Here we look at 7 crystals that contain tantalum. Their minimum direct gaps were calculated in VASP 6.6.1 with G0W0@PBEsol, and the table below shows the results. All calculations start from structures that were relaxed with LDA in a previous step. Keep in mind that the mean atomic mass needs no calculation at all: the formula alone determines it.

```
crystal,mean atomic mass (u),minimum direct gap (eV)
TaAlPb2O6 (P4/mmm),71.83,2.9
Ba2TaAlO6 (P4/mmm),57.86,3.0
LaTaO4 (P-4m2),63.98,3.8
YTaO4 (P-4m2),55.64,4.3
ScTaO4 (P-4m2),48.32,4.5
NaTaO3 (cubic perovskite),50.39,4.5
Ca2TaAlO6 (I4/m),38.41,6.1
```

On the whole, the mean atomic mass falls as the minimum direct gap rises: where the minimum direct gap is larger, the mean atomic mass is usually lower. You can see an exception in LaTaO4 and Ba2TaAlO6: LaTaO4 has the larger minimum direct gap of the two, 3.8 eV compared with 3.0 eV, and still its mean atomic mass (63.98 u) is higher than that of Ba2TaAlO6 (57.86 u). A useful series is ScTaO4 4.5 eV, YTaO4 4.3 eV, LaTaO4 3.8 eV. Only one element changes, moving down a group, and the minimum direct gap decreases every time.